Calculated mean nearest-neighbour distance and work function of 11 films with (100) faces are collected in the table. All values were obtained with PBEsol in VASP.

```
crystal	crystal structure	film	mean nearest-neighbour distance (Å)	work function (eV)
Sc2AlN3(100)	C2/m	4.6 Å	1.9874	3.293
Al2WMoSi2(100)	–	8 Å, Al at the surface	2.5878	3.368
NbP2(100)	C2/m	15.4 Å	2.4166	3.712
TiAsTe(100)	Immm	5.3 Å	2.6130	4.260
ZnNiAs2Te2(100)	Pmn2_1	6.5 Å	2.4164	4.514
ZrHfAs4(100)	Pmn2_1	7.3 Å	2.6328	4.522
TaSiAs(100)	P4/nmm	8.7 Å	2.5650	4.643
Co2NiSi6(100)	Immm	5.7 Å	2.2863	4.950
RuS2(100)	Pnnm	11.3 Å	2.2192	4.965
NbVS4(100)	Cmmm	4.1 Å	2.3255	5.410
MgCuSe2(100)	Pmn2_1	6.0 Å	2.3801	5.443
```

The mean nearest-neighbour distance spans from 1.9874 Å for Sc2AlN3(100) to 2.6328 Å for ZrHfAs4(100). In this table, the work function and the mean nearest-neighbour distance vary largely independently of each other.